# Computed band gap and density for crystals that contain oxygen

We ran LDA calculations in SIESTA for 13 crystals that contain oxygen. The table shows the resulting band gap and density.

| crystal | structure | band gap (eV) | density (g/cm³) |
|---|---|---|---|
| Ba2TiNbO6 | P4/mmm | 0.000 | 6.6 |
| RuBiO3 | P4mm | 0.000 | 9.7 |
| NbIr2RuO8 | Imm2 | 0.000 | 9.2 |
| SrAsNO2 | P4/mmm | 0.000 | 6.1 |
| MgZn2CuO4 | P3m1 | 0.000 | 5.2 |
| K2TaSbO6 | P4/mmm | 0.259 | 6.4 |
| Sr4As2O | I4/mmm | 1.096 | 4.7 |
| ZrSnO3 | cubic perovskite | 1.711 | 6.2 |
| Ba2CaMoO6 | I4/m | 2.155 | 6.0 |
| Mg5ZnO6 | P-6m2 | 2.719 | 3.6 |
| YNbO4 | C2/m | 3.231 | 4.6 |
| NaLiO | half-Heusler | 3.278 | 2.3 |
| LiNbO3 | C2/m | 3.335 | 4.3 |

The band gap and the density mostly run against each other: a larger band gap usually means a lower density. The trend fails for K2TaSbO6 and MgZn2CuO4. K2TaSbO6 has the larger band gap of the two, 0.259 eV against 0.000 eV. Still, its density is higher, at 6.4 g/cm³ against 5.2 g/cm³.